Calculated elastic constant C13 and Debye temperature for 10 crystals of space group P31m. Method PET-OMAD-S, program UPET.

```
crystal        C13 (GPa)  elastic Debye temperature (K)
Al6P5N             49.88                         521.02
AlGa2In3As6        31.23                         267.66
Zn2CdHg3Se3S3      40.00                         190.88
Be5CdTe6           26.34                         272.90
Ti5NbC3            55.86                         510.88
In6PN5             75.04                         343.30
ZnHg5Te6           28.92                         138.56
Sc5AlN6            92.18                         642.31
Al6PN5             89.23                         794.89
Mg5ZnTe6           24.65                         183.13
```

In most rows a higher elastic constant C13 goes with a higher Debye temperature. Counterexample: elastic constant C13 of Zn2CdHg3Se3S3 is higher than that of Be5CdTe6 (40.00 GPa, 26.34 GPa), yet the Debye temperature of Zn2CdHg3Se3S3 is lower (190.88 K, 272.90 K). One more deviation concerns In6PN5 and Al6P5N. Of the two, In6PN5 has the higher elastic constant C13, 75.04 GPa to 49.88 GPa. Its Debye temperature (343.30 K) is nevertheless lower than that of Al6P5N (521.02 K). Of all entries, Sc5AlN6 has the highest elastic constant C13 and Mg5ZnTe6 the lowest (92.18 GPa and 24.65 GPa). The 4 crystals that contain nitrogen average 76.58 GPa in elastic constant C13. The others average 34.50 GPa.